For 13 films with (11-20) faces we computed the surface energy, mean nearest-neighbour distance and work function at the PBEsol level in GPAW. The results are given in the following table.

| crystal | crystal structure | film | surface energy (J/m²) | mean nearest-neighbour distance (Å) | work function (eV) |
|---|---|---|---|---|---|
| CrCdTeS(11-20) | P3m1 | 5.7 Å | 0.269 | 2.430 | 4.41 |
| CdPb(11-20) | WC type | 10.2 Å | 0.368 | 3.030 | 3.81 |
| LiCdSn(11-20) | P6_3/mmc | 9.6 Å | 0.521 | 2.872 | 4.11 |
| SrSi2(11-20) | CdI2 type | 4.0 Å | 0.830 | 2.663 | 3.85 |
| Li3Ga2(11-20) | R-3m | 8.7 Å | 0.840 | 2.636 | 3.81 |
| SrMn2As2(11-20) | P-3m1 | 5.9 Å | 0.851 | 2.495 | 3.24 |
| BeGeAsP(11-20) | R3m | 5.6 Å | 0.924 | 2.220 | 5.44 |
| TaInSe2(11-20) | P-6m2 | 5.1 Å | 0.989 | 2.643 | 4.24 |
| CaAlSi(11-20) | P-6m2 | 8.4 Å | 1.133 | 2.669 | 4.17 |
| MoN(11-20) | WC type | 10.0 Å | 2.246 | 2.117 | 4.36 |
| MoP(11-20) | WC type | 8.0 Å | 2.742 | 2.401 | 4.59 |
| TiTaC(11-20) | R3m | 6.2 Å | 3.468 | 2.077 | 3.42 |
| TaVC(11-20) | P3m1 | 6.0 Å | 3.727 | 2.015 | 3.64 |

Broadly speaking, the crystals whose mean nearest-neighbour distance is larger are the ones whose surface energy is lower. The trend does not hold for CaAlSi(11-20) and CrCdTeS(11-20). The mean nearest-neighbour distance is 2.669 Å for CaAlSi(11-20) and 2.430 Å for CrCdTeS(11-20), while the surface energy is 1.133 J/m² for CaAlSi(11-20), which is higher than the 0.269 J/m² of CrCdTeS(11-20). With mean nearest-neighbour distances of 2.430 Å and 2.401 Å, CrCdTeS(11-20) and MoP(11-20) are almost level, but the surface energy separates them clearly: 0.269 J/m² against 2.742 J/m².